In VASP, we ran r2SCAN+rVV10 calculations on 10 crystals that contain yttrium. The table holds the resulting volume per atom, band gap and density. Unlike the other columns, the mean atomic mass comes straight from the formula and not from the calculations.

| crystal | structure | volume per atom (Å³) | band gap (eV) | mean atomic mass (u) | density (g/cm³) |
|---|---|---|---|---|---|
| LuYGaN3 | Imm2 | 12.5 | 1.5 | 62.60 | 8.312 |
| Y3Al3Ni2Pd | P-6 | 18.5 | 0.0 | 63.50 | 5.703 |
| YTaO4 | I-4m2 | 14.7 | 3.0 | 55.64 | 6.301 |
| YSc4InN6 | Cm | 12.2 | 0.9 | 38.97 | 5.319 |
| YAl3N4 | Pmmm | 10.0 | 2.1 | 28.23 | 4.681 |
| Y2AlBN4 | Cm | 13.1 | 2.1 | 33.95 | 4.311 |
| YN | WC type | 14.6 | 0.2 | 51.46 | 5.838 |
| YClO | P4/nmm | 16.7 | 5.5 | 46.79 | 4.663 |
| Y2Pt2BiSb | R3m | 24.2 | 0.0 | 149.79 | 10.258 |
| YTl3 | Cu3Au type | 26.1 | 0.0 | 175.51 | 11.186 |

If you compare the mean atomic mass and the density column, you will see that a higher mean atomic mass mostly goes with a higher density. One exception is Y3Al3Ni2Pd, whose mean atomic mass of 63.50 u is higher than the 55.64 u of YTaO4, whilst its density, 5.703 g/cm³, is lower than 6.301 g/cm³. Although the atoms of Y3Al3Ni2Pd are heavier than those of YTaO4, they occupy more space (18.5 Å³ per atom against 14.7 Å³). Since density is mean atomic mass over volume per atom, this explains why Y3Al3Ni2Pd has the lower density. Calculations of this kind do not tell us whether all of these crystals can be made. Some of them exist only on paper.